### Table of crystals that contain oxygen with minimum direct gap, Young's modulus and elastic constant C33

The table below lists the minimum direct gap, Young's modulus and elastic constant C33 of 9 crystals that contain oxygen, all calculated with r2SCAN in the unnamed code.

```
crystal             minimum direct gap (eV)  Young's modulus (GPa)  C33 (GPa)
Ba3Zr2O7 (I4/mmm)                       3.8                    179     225.25
Cs2TaNbO6 (P4/mmm)                      1.7                    311     364.94
MgCd3O4 (P3m1)                          0.5                     58     159.84
GeSnO4 (I4_1/a)                         2.1                    167     208.73
Li2NbVO6 (R-3)                          1.7                    270     308.46
RbKSn2O3 (R-3m)                         1.4                     57      42.97
LiTaO3 (R3c)                            4.4                    226     285.28
ZnGeO3 (R-3)                            3.4                    169     282.32
Ba3ZrTi2O9 (P-3m1)                      2.7                    274     325.01
```

Of all the entries, RbKSn2O3 has the lowest Young's modulus (57 GPa), while Cs2TaNbO6 has the highest (311 GPa). On the whole, elastic constant C33 and Young's modulus rise together here. Where the elastic constant C33 is higher, the Young's modulus is usually higher as well. Compare ZnGeO3 with Ba3Zr2O7. Although ZnGeO3 has the higher elastic constant C33, 282.32 GPa against 225.25 GPa, its Young's modulus of 169 GPa is lower than that of Ba3Zr2O7, 179 GPa.